For 7 crystals that contain zinc, the Young's modulus, bulk modulus and longitudinal speed of sound listed here were obtained from calculations with SevenNet-0, carried out in SevenNet 0.13.0.

| crystal | Young's modulus (GPa) | bulk modulus (GPa) | longitudinal speed of sound (km/s) |
|---|---|---|---|
| TiZnO3 (R-3c) | 221.1 | 200.9 | 7.9 |
| Na2ZnSnO4 (C2/m) | 129.4 | 102.8 | 5.8 |
| ZnCrGaFe (P4mm) | 118.5 | 127.3 | 4.9 |
| MgZn6CdS8 (P-42m) | 71.1 | 66.2 | 5.2 |
| ZnCd3O4 (P-43m) | 65.1 | 102.0 | 4.7 |
| ZnCd2HgS4 (P1) | 45.6 | 53.8 | 3.8 |
| ZnCd2HgSe4 (P3m1) | 36.4 | 45.4 | 3.3 |

Of the crystals in the table, TiZnO3 has the highest longitudinal speed of sound, at 7.9 km/s, and ZnCd2HgSe4 the lowest, at 3.3 km/s. The Young's modulus generally increases with the longitudinal speed of sound. Where the longitudinal speed of sound is higher, the Young's modulus is for the most part higher too. The tendency does not hold for MgZn6CdS8 and ZnCrGaFe. With a longitudinal speed of sound of 5.2 km/s, MgZn6CdS8 lies above ZnCrGaFe at 4.9 km/s, yet the Young's modulus of MgZn6CdS8 is lower, with 71.1 GPa against 118.5 GPa. Of the crystals listed, 4 contain cadmium. Their mean longitudinal speed of sound is 4.2 km/s, compared with 6.2 km/s for the others.